For 16 crystals that contain palladium, we calculated the shear modulus, elastic constant C44 and elastic constant C11 with PBEsol, using the unnamed code. The results are collected in the table below.

| crystal | structure | shear modulus (GPa) | C44 (GPa) | C11 (GPa) |
|---|---|---|---|---|
| Rb4PdPt | R-3m | 6.0 | 7 | 21 |
| PdTe2 | Pa-3 | 29.3 | 29 | 131 |
| KPdF3 | cubic perovskite | 20.1 | 12 | 134 |
| PdSe | P4_2/m | 21.5 | 15 | 145 |
| InPd | CsCl type | 33.6 | 57 | 157 |
| CuPdSn | I4/mmm | 38.0 | 44 | 163 |
| ScInPdPt | F-43m | 37.9 | 74 | 168 |
| NiPd2Sn | P4/mmm | 73.1 | 85 | 250 |
| FePd3 | Cu3Au type | 79.1 | 109 | 265 |
| InPd5 | R32 | 53.2 | 40 | 269 |
| Pd5Sn | R32 | 51.8 | 41 | 271 |
| Mn4Co3Pd | P4/mmm | 98.3 | 122 | 299 |
| MgPd2Pt5 | I4/mmm | 90.1 | 109 | 310 |
| Ba2ZrPdO6 | Fm-3m | 96.6 | 83 | 329 |
| NbPdSi | P-62m | 104.3 | 130 | 344 |
| Pd4W | I4/m | 95.6 | 133 | 346 |

Of all the entries, Pd4W reaches the highest elastic constant C44 (133 GPa), while Rb4PdPt has the lowest elastic constant C44 (7 GPa). Broadly, where the shear modulus is higher, the elastic constant C44 is higher too. The trend does not hold for InPd5 and InPd. Although the shear modulus of InPd5 is higher (53.2 GPa versus 33.6 GPa), its elastic constant C44 (40 GPa) is lower than that of InPd (57 GPa).